This section reports the band gaps of 6 crystals that contain indium. The values were calculated with VASP 6.6.1, using AM05. The geometries were taken from an earlier relaxation with PBEsol. Unlike the other columns, the mean atomic mass is obtained directly from the composition.

| crystal | structure | mean atomic mass (u) | band gap (eV) |
|---|---|---|---|
| AlInSbN | P3m1 | 69 | 0.00 |
| Ga3In2As5 | R3m | 81 | 0.00 |
| Ba2In2HgO6 | R-3m | 73 | 0.36 |
| AlIn4As3P2 | I-4m2 | 77 | 0.45 |
| AlGaIn2N4 | P2_1 | 48 | 0.85 |
| ScInN2 | R-3m | 47 | 0.96 |

When the crystals are compared in pairs, the one with the higher mean atomic mass usually has the smaller band gap. This does not hold for AlIn4As3P2 compared with AlInSbN. With a higher mean atomic mass, 77 u versus 69 u, AlIn4As3P2 nonetheless has a larger band gap, 0.45 eV versus 0.00 eV.